The table below lists maximum gap near the Fermi level, defect formation energy, outward shift of the neighbours and maximum shift of a host atom for 6 point defects in crystals that contain sodium. All values were calculated with PBE in the unnamed plane-wave code.

```
crystal        crystal structure                                      defect  max. gap near the Fermi level (eV)  defect formation energy (eV)  mean outward shift of neighbours (Å)  max. shift of a host atom (Å)
Na2AgBi3S6                  C2/m         Ag-on-Na antisite, cell of 24 atoms                               0.786                         2.148                                  -0.1                           0.09
Na2O                antifluorite                 O vacancy, cell of 47 atoms                               1.160                         4.634                                   0.1                           0.13
NaSr2LaTi4O12              P-42m                Ti vacancy, cell of 39 atoms                               1.949                        14.501                                   0.1                           0.28
K4Na2Al2As3P                  Cm                Na vacancy, cell of 23 atoms                               1.111                         1.351                                  -0.1                           0.30
Na6CuAuO4                   Cmmm  Na vacancy (site 2 of 4), cell of 47 atoms                               1.577                         2.404                                   0.1                           0.47
Na2LiRh3O6                  C2/m                Na vacancy, cell of 35 atoms                               1.175                         1.863                                   0.0                           0.57
```

In most cases, a higher defect formation energy goes with a larger outward shift of the neighbours. The trend fails for the Ag-on-Na antisite in Na2AgBi3S6 and the Na vacancy in Na2LiRh3O6. Of the two, the Ag-on-Na antisite in Na2AgBi3S6 has the higher defect formation energy, at 2.148 eV against 1.863 eV. Yet its outward shift of the neighbours of -0.1 Å is smaller than the 0.0 Å of the Na vacancy in Na2LiRh3O6.

All defects are neutral. Energies refer to exchange of atoms with the pure elements.